The density of states near the Fermi level, lattice parameter a and shear modulus of crystals with the zinc-blende structure

What follows is a table of 12 crystals with the zinc-blende structure with their density of states near the Fermi level, lattice parameter a and shear modulus, each value calculated with PBEsol in VASP.

```
crystal  DOS within 0.2 eV of the Fermi level (states/eV per atom)  a (Å)  shear modulus (GPa)
FeN                                                           0.65   4.19                   77
NiO                                                           0.94   4.40                   21
CuS                                                           0.79   5.13                   15
HfN                                                           0.32   4.86                   88
WC                                                            0.49   4.67                   26
NiSe                                                          0.97   5.25                   11
AuS                                                           0.76   5.56                    7
CoN                                                           0.71   4.20                   55
TiN                                                           0.43   4.55                   85
CuTe                                                          0.72   5.79                    7
NiS                                                           0.96   4.97                   19
GaBi                                                          0.11   6.33                   21
```

The lattice parameter a and the shear modulus broadly run against each other here, so that a larger lattice parameter a usually comes with a lower shear modulus. An example that does not follow the pattern is HfN, whose lattice parameter a of 4.86 Å exceeds the 4.40 Å of NiO, while the shear modulus of HfN (88 GPa) is higher than that of NiO (21 GPa). GaBi and NiSe go against it too, since GaBi has the larger lattice parameter a (6.33 Å against 5.25 Å) and yet its shear modulus is higher than that of NiSe (21 GPa against 11 GPa). Take NiO 21 GPa, NiS 19 GPa, NiSe 11 GPa, where one element moves down its group and the rest stay the same. The shear modulus goes down at every step. The mean shear modulus is 76 GPa for the 4 crystals that contain nitrogen and 16 GPa for all the others.